# Minimum optical phonon frequency, density and maximum zone-centre phonon frequency without LO shift for a set of crystals that contain indium

Using PBEsol+D3(BJ) in VASP, we obtained the minimum optical phonon frequency, density and maximum zone-centre phonon frequency without LO shift of 6 crystals that contain indium. The table shows them.

| crystal | min. optical phonon at Γ (cm⁻¹) | density (g/cm³) | max. phonon at Γ, no LO shift (cm⁻¹) |
|---|---|---|---|
| InBP2 (P-4m2) | 109.27 | 4.6 | 650 |
| In3AgP2Te2 (P-4m2) | 21.96 | 5.7 | 312 |
| In3AuP2Te2 (P-4m2) | 11.52 | 6.4 | 310 |
| In2SeS (R3m) | 43.35 | 5.4 | 271 |
| GaInSbAs (Pmm2) | 41.33 | 5.8 | 230 |
| InSb (wurtzite) | 23.13 | 5.9 | 183 |

A trend links the two properties. When the density is higher, the minimum optical phonon frequency is usually lower. Compare GaInSbAs with In3AgP2Te2. The density of GaInSbAs is higher, at 5.8 g/cm³ against 5.7 g/cm³. But its minimum optical phonon frequency is higher, at 41.33 cm⁻¹ against 21.96 cm⁻¹.